For 6 films with (001) faces, the band gap and surface energy were calculated with PBEsol in VASP. The results follow.

\begin{tabular}{lrrrr}
\hline
crystal & crystal structure & film & band gap (eV) & surface energy (J/m²) \\
\hline
Ta2NbV2C5(001) & Immm & 15.3 Å & 0.0 & 3.76 \\
HfN(001) & rock salt & 6.8 Å & 0.0 & 1.71 \\
PdPtTe4(001) & P2\_1/c & 6.6 Å & 0.2 & 0.34 \\
Li4HN(001) & I4\_1/a & 9.8 Å & 1.0 & 0.88 \\
AlGaS3(001) & C2/m & 6.8 Å & 1.9 & 0.69 \\
NaBiF6(001) & Fm-3m & 4.3 Å & 3.2 & 0.09 \\
\hline
\end{tabular}

A larger band gap generally goes with a lower surface energy. Compare Li4HN(001) and PdPtTe4(001). The band gap is larger for Li4HN(001) (1.0 eV) than for PdPtTe4(001) (0.2 eV), while the surface energy is higher for Li4HN(001) (0.88 J/m²) than for PdPtTe4(001) (0.34 J/m²).